**Notes on crystals that contain yttrium: band gaps**

We consider 9 crystals that contain yttrium. Their band gaps were computed in VASP 6.6.1 at the G0W0@PBE level and are listed below. The crystal structures had been relaxed beforehand with r2SCAN. The column for mean atomic mass is taken from the formula alone, not from the calculations.

| crystal | structure | mean atomic mass (u) | band gap (eV) |
|---|---|---|---|
| Y2Te2O | P-6m2 | 89.80 | 1.2 |
| YTaO4 | P2/c | 55.64 | 5.8 |
| YScAlGaN4 | Pm | 35.82 | 2.8 |
| YTlTe2 | I4/mcm | 137.12 | 1.8 |
| YAlO3 | cubic perovskite | 32.78 | 4.6 |
| YTaO4 | P-4m2 | 55.64 | 3.7 |
| YVNi2Sn2 | R3m | 82.44 | 0.6 |
| Y2Si2O7 | C2/m | 31.45 | 7.0 |
| YAl3O6 | R3 | 26.58 | 7.3 |

At the top of the range lies YAl3O6, with a band gap of 7.3 eV. At the bottom lies YVNi2Sn2, with 0.6 eV. An inverse trend is visible. Crystals with a larger band gap mostly show a lower mean atomic mass. YTlTe2 is an exception. Its band gap is larger than that of YVNi2Sn2 (1.8 eV against 0.6 eV). Yet its mean atomic mass, 137.12 u, is higher than that of YVNi2Sn2, 82.44 u. The mean band gap is 4.9 eV among the 6 crystals that contain oxygen. It is 1.7 eV among all other entries.